### Films with (11-20) faces: electron affinity, band gap and ionisation energy

Calculations with PBEsol in SIESTA gave the electron affinity, band gap and ionisation energy of the 9 films with (11-20) faces listed here. These calculations started from structures that had already been relaxed with PBE.

| crystal | crystal structure | film | electron affinity (eV) | band gap (eV) | ionisation energy (eV) |
|---|---|---|---|---|---|
| AlGaO3(11-20) | R-3 | 9.9 Å | 5.0 | 2.096 | 7.1 |
| BN(11-20) | wurtzite | 11.5 Å | 2.8 | 3.936 | 6.8 |
| KBrO3(11-20) | R3m | 15.1 Å | 2.4 | 4.009 | 6.4 |
| Cs2PtI3Cl3(11-20) | R3m | 12.1 Å | 4.6 | 1.111 | 5.7 |
| BeTe(11-20) | wurtzite | 8.0 Å | 3.2 | 2.517 | 5.7 |
| GaAlAs2(11-20) | P3m1 | 6.1 Å | 4.4 | 0.938 | 5.4 |
| GaInAsN(11-20) | P3m1 | 3.7 Å | 3.7 | 1.378 | 5.1 |
| Si2Ge(11-20) | P3m1 | 7.9 Å, H-capped | 3.4 | 1.199 | 4.6 |
| SiGe3(11-20) | R3m | 8.0 Å, H-capped | 3.3 | 1.179 | 4.4 |

Band gap and electron affinity tended to move in opposite directions: where the band gap was larger, the electron affinity was mostly smaller. Against this tendency, the electron affinity of AlGaO3(11-20) (5.0 eV) was larger than that of SiGe3(11-20) (3.3 eV), even though its band gap was larger (2.096 eV against 1.179 eV). Of all entries, the band gap of KBrO3(11-20) was largest (4.009 eV), and that of GaAlAs2(11-20) was smallest (0.938 eV).